Calculated volume per atom and density of crystals of space group I-43m

In this exercise we work with 15 crystals of space group I-43m, whose volume per atom and density were computed at the PBE level in the unnamed plane-wave code. Mean atomic masses need no calculation of this kind, since they follow from the formula.

```json
[
  {"crystal": "Hf4C3", "mean atomic mass (u)": 107, "volume per atom (Å³)": 13, "density (g/cm³)": 13.3},
  {"crystal": "LaPd3P", "mean atomic mass (u)": 98, "volume per atom (Å³)": 19, "density (g/cm³)": 8.6},
  {"crystal": "Y3ScRu4", "mean atomic mass (u)": 89, "volume per atom (Å³)": 19, "density (g/cm³)": 7.8},
  {"crystal": "Cd7S", "mean atomic mass (u)": 102, "volume per atom (Å³)": 24, "density (g/cm³)": 7.2},
  {"crystal": "B3As5", "mean atomic mass (u)": 51, "volume per atom (Å³)": 15, "density (g/cm³)": 5.6},
  {"crystal": "Zr4Si3", "mean atomic mass (u)": 64, "volume per atom (Å³)": 19, "density (g/cm³)": 5.5},
  {"crystal": "Ge4P", "mean atomic mass (u)": 64, "volume per atom (Å³)": 21, "density (g/cm³)": 5.0},
  {"crystal": "CdSe", "mean atomic mass (u)": 96, "volume per atom (Å³)": 38, "density (g/cm³)": 4.2},
  {"crystal": "GaSb", "mean atomic mass (u)": 96, "volume per atom (Å³)": 39, "density (g/cm³)": 4.1},
  {"crystal": "BAs", "mean atomic mass (u)": 43, "volume per atom (Å³)": 18, "density (g/cm³)": 4.0},
  {"crystal": "CdS", "mean atomic mass (u)": 72, "volume per atom (Å³)": 33, "density (g/cm³)": 3.6},
  {"crystal": "ZnS", "mean atomic mass (u)": 49, "volume per atom (Å³)": 26, "density (g/cm³)": 3.2},
  {"crystal": "CaO", "mean atomic mass (u)": 28, "volume per atom (Å³)": 23, "density (g/cm³)": 2.1},
  {"crystal": "Mg7O", "mean atomic mass (u)": 23, "volume per atom (Å³)": 23, "density (g/cm³)": 1.7},
  {"crystal": "Na", "mean atomic mass (u)": 23, "volume per atom (Å³)": 38, "density (g/cm³)": 1.0}
]
```

- As a rule, though not without exceptions, a higher mean atomic mass goes together with a higher density in this table.
- Against the tendency, GaSb combines a higher mean atomic mass than B3As5 (96 u against 51 u) with a density that is lower (4.1 g/cm³ against 5.6 g/cm³).
- Comparing GaSb with B3As5, we see that GaSb has the heavier atoms and yet the lower density. This follows from the room they take up, 39 Å³ per atom against 15 Å³, because density is mean atomic mass over volume per atom.
- Of all entries, Hf4C3 shows the highest density (13.3 g/cm³), while Na shows the lowest (1.0 g/cm³).